Calculated elastic constant C12, elastic constant C33 and volume per atom for crystals that contain niobium

Below you will find 11 crystals that contain niobium, each with its elastic constant C12, elastic constant C33 and volume per atom as calculated in UPET 0.3.1 with PET-MAD-S 1.6.

```
crystal     structure  C12 (GPa)  C33 (GPa)  volume per atom (Å³)
TiTa2Nb3N6       P3m1     123.56        697                  10.7
NbRuN2          P-3m1     476.72        427                  10.7
TaNb3WC5          R3m     161.10        387                  11.1
Ta3NbC4        I4/mmm      78.48        603                  11.1
ZrNb3WC5          R3m     176.17        439                  11.4
NbAl2WN4         P3m1     149.06        545                  11.4
Zr3Nb2C5       I4/mmm     163.73        534                  12.3
NbMoSiC           R3m     144.18        357                  13.5
TiNbAl5Cu      P4/mmm      97.41        211                  15.3
HfNbV4           R-3m      90.01        187                  15.8
NbAs        NiAs type      73.64        243                  17.5
```

Averaged over the 3 crystals that contain nitrogen, the volume per atom is 10.9 Å³. For the remaining crystals the mean is 13.5 Å³. There is a tendency for a higher elastic constant C33 to go with a smaller volume per atom. It is a tendency, not a strict rule. Compare NbAl2WN4 with NbRuN2: the elastic constant C33 is 545 GPa for NbAl2WN4 and 427 GPa for NbRuN2, so NbAl2WN4 has the higher elastic constant C33. Even so, its volume per atom of 11.4 Å³ is larger than the 10.7 Å³ of NbRuN2.

One caution: a calculation of this kind does not show that a crystal can be made. Some of the ones here exist only on paper.